Below are the density of states near the Fermi level, formation energy, volume per atom and density of 7 crystals that contain tin. All values were calculated with PBEsol, using Quantum ESPRESSO.

| crystal | structure | DOS within 0.2 eV of the Fermi level (states/eV per atom) | formation energy (eV/atom) | volume per atom (Å³) | density (g/cm³) |
|---|---|---|---|---|---|
| Si2Ge3Sn3 | P3m1 | 0.078 | 0.094 | 26.155 | 5.0 |
| Cu2AgSn | F-43m | 0.223 | 0.111 | 15.444 | 9.5 |
| CuAg2Sn | P2_1/m | 0.248 | -0.001 | 16.655 | 9.9 |
| LiAg5Sn2 | Pm | 0.259 | -0.148 | 17.669 | 9.2 |
| NiCu2Sn | Heusler | 0.420 | 0.017 | 13.322 | 9.5 |
| Sr2RuSnO6 | C2/m | 0.488 | -2.058 | 12.646 | 6.4 |
| LiSnO3 | P4mm | 0.694 | -1.299 | 13.297 | 4.3 |

Crystals with a higher density of states near the Fermi level mostly have a smaller volume per atom. LiAg5Sn2 and Cu2AgSn run against this tendency. LiAg5Sn2 has the higher density of states near the Fermi level, 0.259 states/eV per atom against 0.223 states/eV per atom, but its volume per atom, 17.669 Å³, is larger than the 15.444 Å³ of Cu2AgSn. The largest volume per atom belongs to Si2Ge3Sn3 (26.155 Å³), the smallest volume per atom to Sr2RuSnO6 (12.646 Å³).